We report the band gaps of 10 crystals that contain gallium, calculated at the LDA level with VASP. Before the present calculations, each structure was relaxed with r2SCAN. Mean atomic mass is derived from composition, not from the calculations.

```
crystal      structure  mean atomic mass (u)  band gap (eV)
Ga8Sb7P          F-43m                  90.1           0.00
Al2Ga3Sb5         Imm2                  87.2           0.38
GaInSe2           I222                  85.6           0.00
Ga2SbAs           P3m1                  84.0           0.00
Cr4GaTl         P4/nmm                  80.3           0.00
AlGa3As3P         Pmm2                  61.5           0.84
GaIn3N4           P3m1                  58.8           0.00
Al2GaInSbP3         P1                  56.6           0.56
Al2Ga3InP6          C2                  47.0           1.39
Al4GaN5           R-3m                  24.8           3.14
```

The data show a tendency for band gap to be smaller where mean atomic mass is higher. Compared with Cr4GaTl, Al2Ga3Sb5 has a higher mean atomic mass (87.2 u versus 80.3 u) and yet a larger band gap (0.38 eV versus 0.00 eV). A mean band gap of 1.26 eV is found for the 5 crystals that contain aluminium. The remaining crystals average 0.00 eV.